## Survey of point defects in crystals that contain nitrogen: maximum shift of a host atom and defect formation energy

Below are 13 point defects in crystals that contain nitrogen with their maximum shift of a host atom and defect formation energy. Every value comes from a MACE-MPA-0+D3(BJ) calculation in MACE 0.3.16.

```
crystal,crystal structure,defect,max. shift of a host atom (Å),defect formation energy (eV)
Y2Sc3AlN6,C2/m,"N interstitial, cell of 37 atoms",0.84,2.1
AlN,wurtzite,"N interstitial, −0.5% biaxial strain in the (0001) plane, cell of 37 atoms",0.67,3.9
Mg3ZnSi4N8,P1,"N interstitial, cell of 33 atoms",0.61,3.7
ZnH4SeN2,P2_1,"N-on-Se antisite, cell of 32 atoms",0.49,2.5
Sc3InN4,R-3m,"Li interstitial, cell of 33 atoms",0.28,2.3
AlGaInN3,Imm2,"N vacancy (next to 2 Ga and 2 In), cell of 29 atoms",0.25,1.9
Al3Ga2InN6,Cm,"In-on-Al antisite (site 3 of 3), cell of 36 atoms",0.23,3.3
ZrHf2N4,Cmcm,"N vacancy (next to 3 Hf and 2 Zr), cell of 41 atoms",0.19,2.3
Sc4InN5,I4/m,"N vacancy (next to 1 In and 5 Sc), cell of 29 atoms",0.12,3.2
Th2SeN2,I4/mmm,"N vacancy, cell of 24 atoms",0.11,3.5
Si3N4,I-43d,"H interstitial, cell of 29 atoms",0.09,0.2
BN,–,"N vacancy, sheet, cell of 31 atoms",0.08,6.2
YSc2N3,Pmmm,"Y-on-Sc antisite (site 2 of 3), cell of 24 atoms",0.07,0.9
```

Sorting by defect formation energy leaves the maximum shift of a host atom without a recognisable pattern. The N interstitial in Y2Sc3AlN6 has the largest maximum shift of a host atom in the table, 0.84 Å, and the Y-on-Sc antisite in YSc2N3 has the smallest, at 0.07 Å. The 4 crystals that contain aluminium have a mean maximum shift of a host atom of 0.50 Å, the others one of 0.23 Å.

Each defect is neutral. Atoms removed or added are exchanged with the pure elements, and the energies refer to this exchange.